We have now completed r2SCAN+rVV10 calculations in the unnamed plane-wave code for 16 crystals of three elements, and the table below gives the resulting volume per atom, density and density of states near the Fermi level for each of them.

| crystal | structure | volume per atom (Å³) | density (g/cm³) | DOS within 0.2 eV of the Fermi level (states/eV per atom) |
|---|---|---|---|---|
| Rb2SbCl6 | Fm-3m | 28.23 | 3.30 | 0.356 |
| NbMoS4 | Cm | 18.66 | 4.70 | 0.429 |
| ZnSiSb2 | R3m | 27.34 | 5.12 | 0.171 |
| MnGeTe3 | R-3 | 28.42 | 5.96 | 0.368 |
| In2AuSb3 | Imm2 | 32.47 | 6.75 | 0.409 |
| SrTaO3 | cubic perovskite | 13.00 | 8.09 | 0.226 |
| InCu2Sb | P-6m2 | 18.39 | 8.21 | 0.275 |
| NiAgSn | I4/mmm | 17.18 | 9.19 | 0.623 |
| CoAuSi2 | Pmn2_1 | 13.88 | 9.33 | 0.317 |
| TiIrSi | P-62m | 14.33 | 10.35 | 0.570 |
| TaVC2 | P4/mmm | 10.12 | 10.50 | 0.479 |
| NiAuSn2 | P-3m1 | 19.26 | 10.63 | 0.417 |
| TaNbC2 | P4/mmm | 11.12 | 11.12 | 0.318 |
| Ta2BP | R-3m | 14.03 | 11.95 | 0.354 |
| AlOs2Mo | Heusler | 14.20 | 14.72 | 0.582 |
| TaCo2Ir | P4/mmm | 12.72 | 16.03 | 0.593 |

There is a general tendency for the volume per atom to be smaller where the density is higher, even if not every crystal follows it. This tendency does not hold everywhere. NiAuSn2 has a higher density than SrTaO3 (10.63 g/cm³ against 8.09 g/cm³), yet its volume per atom of 19.26 Å³ is larger than the 13.00 Å³ of SrTaO3. In spite of its larger volume per atom, NiAuSn2 is denser than SrTaO3, and this is explained by the heavier atoms of NiAuSn2: their mean mass is 123.3 u, while that of SrTaO3 is 63.3 u. Because density equals mean atomic mass over volume per atom, this is sufficient to reverse the order set by the volumes. Another pair that departs from the tendency is AlOs2Mo and TaVC2. Although the density of AlOs2Mo is higher, at 14.72 g/cm³ compared with 10.50 g/cm³, its volume per atom is larger, with 14.20 Å³ against 10.12 Å³ for TaVC2. Density is the mean atomic mass divided by the volume per atom, so AlOs2Mo can take up more room per atom than TaVC2 and still be denser, as long as its atoms are heavy enough. This is the case here, with a mean atomic mass of 125.8 u for AlOs2Mo compared with 64.0 u for TaVC2. TaVC2 and NiAuSn2 have almost the same density (10.50 g/cm³ and 10.63 g/cm³), yet their volume per atom differs clearly, at 10.12 Å³ and 19.26 Å³.